## Comparing ionisation energy, electron affinity and minimum direct gap across films that contain selenium

We used GPAW 26.7.0 with PBEsol+D3(BJ) to calculate the ionisation energy, electron affinity and minimum direct gap of 10 films that contain selenium. The table shows what came out. All crystal structures come from an earlier relaxation with PBE.

| crystal | crystal structure | film | ionisation energy (eV) | electron affinity (eV) | minimum direct gap (eV) |
|---|---|---|---|---|---|
| SnSe2(001) | Fd-3m | 11.1 Å | 5.50 | 5.3 | 0.2 |
| ZnHg2SeS2(11-20) | P3m1 | 8.3 Å | 5.72 | 4.7 | 1.0 |
| Cd5Te3Se2(110) | – | 12 Å, Se at the surface | 5.48 | 4.5 | 1.0 |
| Cd2SeS(11-20) | P3m1 | 8.6 Å | 6.01 | 4.4 | 1.6 |
| GaAgSe2(110) | I-42d | 6.4 Å | 5.77 | 4.2 | 1.6 |
| ZnCdSeS(11-20) | P3m1 | 8.2 Å | 6.03 | 4.2 | 1.8 |
| InCuSe2(110) | I-42d | 4.2 Å | 5.33 | 4.2 | 1.2 |
| Zn2SeS(11-20) | P3m1 | 7.9 Å | 6.04 | 3.8 | 2.2 |
| MgZnSeS(11-20) | P3m1 | 10.1 Å | 6.08 | 3.7 | 2.4 |
| BaSeS(010) | Cc | 9.8 Å | 4.39 | 3.2 | 1.2 |

The minimum direct gap ranges from 0.2 eV for SnSe2(001) up to 2.4 eV for MgZnSeS(11-20). In general, the minimum direct gap and the ionisation energy go up together, although not in every case. BaSeS(010) and SnSe2(001) depart from this pattern. The minimum direct gap is larger for BaSeS(010) (1.2 eV) than for SnSe2(001) (0.2 eV), yet the ionisation energy of BaSeS(010), at 4.39 eV, is lower than the 5.50 eV found for SnSe2(001). On average, the minimum direct gap is 1.9 eV for the 4 crystals that contain zinc and 1.1 eV for the rest.